**Computed outward shift of the neighbours, defect formation energy and maximum gap near the Fermi level, point defects in crystals that contain scandium**

Below are 12 point defects in crystals that contain scandium with their outward shift of the neighbours, defect formation energy and maximum gap near the Fermi level, all calculated with PBEsol using the unnamed code.

\begin{tabular}{lrrrrr}
\hline
crystal & crystal structure & defect & mean outward shift of neighbours (Å) & defect formation energy (eV) & max. gap near the Fermi level (eV) \\
\hline
Sc2AlGaO6 & R3 & Sc vacancy (site 2 of 2), cell of 39 atoms & 0.18 & 12.8 & 4.31 \\
ScTaO4 & P2/c & Ta-on-Sc antisite, cell of 24 atoms & -0.06 & 4.6 & 3.61 \\
LaScO3 & Pnma & O vacancy (5-fold site), cell of 39 atoms & 0.03 & 6.5 & 2.95 \\
Sc2TiSiO7 & Cm & O vacancy (site 4 of 5), cell of 32 atoms & -0.01 & 6.1 & 2.86 \\
Sc3AlO6 & R3 & O vacancy (site 2 of 2), cell of 39 atoms & 0.02 & 6.7 & 2.81 \\
SrSc2ZrO6 & Pmc2\_1 & O vacancy (site 4 of 4), cell of 39 atoms & 0.02 & 6.0 & 2.58 \\
ScAl3O6 & Cm & O vacancy (next to 3 Al and 1 Sc), cell of 29 atoms & -0.08 & 6.6 & 2.07 \\
ScInO3 & R3c & O vacancy, cell of 39 atoms & -0.05 & 4.5 & 1.93 \\
ScAlIn2O6 & P-6m2 & O vacancy (next to 3 Al), cell of 39 atoms & 0.05 & 6.0 & 1.19 \\
Sc2GaIn2N5 & R3m & Ga-on-In antisite (site 2 of 2), cell of 30 atoms & -0.10 & -0.5 & 0.92 \\
Sc5InN6 & C2/m & N vacancy (next to 1 In and 5 Sc), cell of 23 atoms & 0.04 & 2.9 & 0.54 \\
ScAlN2 & P4/mmm & N vacancy (next to 2 Al and 4 Sc), cell of 31 atoms & 0.05 & 3.6 & 0.28 \\
\hline
\end{tabular}

The largest maximum gap near the Fermi level belongs to the Sc vacancy in Sc2AlGaO6, at 4.31 eV, and the smallest maximum gap near the Fermi level to the N vacancy in ScAlN2, at 0.28 eV. Where the defect formation energy is higher, the maximum gap near the Fermi level tends to be larger as well. The O vacancy in ScAl3O6 breaks this tendency: its defect formation energy is higher than that of the Ta-on-Sc antisite in ScTaO4 (6.6 eV against 4.6 eV), yet its maximum gap near the Fermi level is smaller (2.07 eV against 3.61 eV). The O vacancy in Sc2TiSiO7 and the O vacancy in ScAlIn2O6 nearly match in defect formation energy (6.1 eV, 6.0 eV). In maximum gap near the Fermi level they clearly do not (2.86 eV, 1.19 eV). The defects are neutral, and their energies are for atoms exchanged with the pure elements.